### Crystals of space group Fm-3m that contain palladium and their lattice parameter a and density

The table below lists the lattice parameter a and density of 6 crystals of space group Fm-3m that contain palladium, calculated with PBE in VASP 6.6.1. From the formula alone follows the mean atomic mass, so this column is not a calculated result. Slightly too low densities are typical of PBE, since it usually gives volumes slightly larger than measured.

\begin{tabular}{lrrr}
\hline
crystal & a (Å) & mean atomic mass (u) & density (g/cm³) \\
\hline
Al3Pd & 6.3138 & 47 & 4.95 \\
Sc3Pd & 6.9137 & 60 & 4.85 \\
Zr2PdO6 & 7.2541 & 43 & 6.71 \\
PdB6 & 6.6999 & 24 & 3.78 \\
PdSb3 & 7.2558 & 118 & 8.20 \\
Pd3Pt & 6.2808 & 129 & 13.78 \\
\hline
\end{tabular}

No clear connection between mean atomic mass and lattice parameter a appears in these data. Among these crystals, the largest lattice parameter a belongs to PdSb3, at 7.2558 Å, and the smallest to Pd3Pt, at 6.2808 Å.